### Maximum shift of a host atom and defect formation energy across arsenic vacancies

Below you'll find 7 arsenic vacancies with their maximum shift of a host atom and defect formation energy. These are calculated values. The method was PET-OMat-S, run in UPET.

| crystal | crystal structure | defect | max. shift of a host atom (Å) | defect formation energy (eV) |
|---|---|---|---|---|
| GaIn4As5 | R3m | As vacancy (site 2 of 5), cell of 29 atoms | 0.295 | 2.074 |
| LiMnAs | P4/nmm | As vacancy, cell of 23 atoms | 0.085 | 3.122 |
| AlGa2AsP2 | P3m1 | As vacancy, cell of 23 atoms | 0.185 | 3.314 |
| Al2In5As7 | R3m | As vacancy (site 2 of 7), cell of 41 atoms | 0.322 | 2.019 |
| Al2InAsP2 | P3m1 | As vacancy, cell of 23 atoms | 0.377 | 1.587 |
| B2AsN | Pm | As vacancy (site 1 of 3), cell of 23 atoms | 0.490 | 2.237 |
| BaPd2As2 | I4/mmm | As vacancy, cell of 24 atoms | 0.580 | 0.844 |

Crystals with a larger maximum shift of a host atom mostly have a lower defect formation energy. It is a tendency, not a strict rule. The As vacancy in B2AsN and the As vacancy in Al2In5As7 go against this. The As vacancy in B2AsN has the larger maximum shift of a host atom, 0.490 Å against 0.322 Å. Yet its defect formation energy is higher, 2.237 eV against 2.019 eV. For maximum shift of a host atom, the As vacancy in BaPd2As2 is at the top with 0.580 Å. The As vacancy in LiMnAs is at the bottom with 0.085 Å.

Each defect is neutral. Its energy is for atoms exchanged with the pure elements.